### Crystals of space group Amm2, computed density, minimum direct gap and volume per atom

The table below lists the density, minimum direct gap and volume per atom of 9 crystals of space group Amm2, calculated with PBE in VASP. The mean atomic mass listed in the table is not a calculated result. It follows directly from the chemical formula.

| crystal | mean atomic mass (u) | density (g/cm³) | minimum direct gap (eV) | volume per atom (Å³) |
|---|---|---|---|---|
| KNa2Se3 | 53.7 | 2.99 | 0.9 | 29.825 |
| Cd4TeS3 | 84.2 | 4.91 | 0.2 | 28.456 |
| Al3InAs4 | 61.9 | 4.13 | 1.0 | 24.924 |
| Ba2NbSbO6 | 58.5 | 5.76 | 0.9 | 16.885 |
| PbZrO3 | 69.3 | 7.67 | 2.9 | 15.008 |
| Zr2SnPb3O9 | 71.1 | 8.00 | 2.9 | 14.761 |
| SrZrO3 | 45.4 | 5.15 | 3.7 | 14.624 |
| NaNbO3 | 32.8 | 4.27 | 3.1 | 12.745 |
| Zr3SiO8 | 35.8 | 5.29 | 3.6 | 11.238 |

Of the crystals in the table, SrZrO3 has the largest minimum direct gap (3.7 eV) and Cd4TeS3 the smallest (0.2 eV). A larger volume per atom generally goes together with a smaller minimum direct gap in this table. KNa2Se3 and Cd4TeS3 run against this tendency. KNa2Se3 has the larger volume per atom of the two (29.825 Å³ against 28.456 Å³), yet its minimum direct gap is larger (0.9 eV against 0.2 eV). For the 6 entries that contain oxygen, the minimum direct gap averages 2.9 eV. The remaining entries average 0.7 eV.